The table below holds the formation energy and net spin moment per atom of 12 crystals of space group Cm that contain oxygen, obtained from PBE calculations performed in VASP.

```
crystal,formation energy (eV/atom),net moment per atom (μB)
MnFeAs2O6,-1.247,0.8
ZnCdCu2O4,-0.751,0.2
Zn5CoO6,-1.299,0.3
MnFeSb2O6,-1.303,0.8
Mg2ZnCdCu2O6,-1.379,0.2
ZnCoO2,-1.044,0.0
GdYIn2O6,-2.468,0.7
MnFeP2O6,-1.445,0.9
GdAlGa2O6,-2.439,0.7
HfTi2VO8,-2.970,0.1
TaV2MoO8,-2.329,0.4
FeSnBi2O6,-1.205,0.4
```

Among these crystals, the net spin moment per atom of MnFeP2O6 is largest, at 0.9 μB. That of ZnCoO2 is smallest, at 0.0 μB. Across these crystals, the formation energy does not follow the net spin moment per atom in any evident way. Crystals that contain manganese, 3 in number, average 0.8 μB in net spin moment per atom, while the rest average 0.3 μB.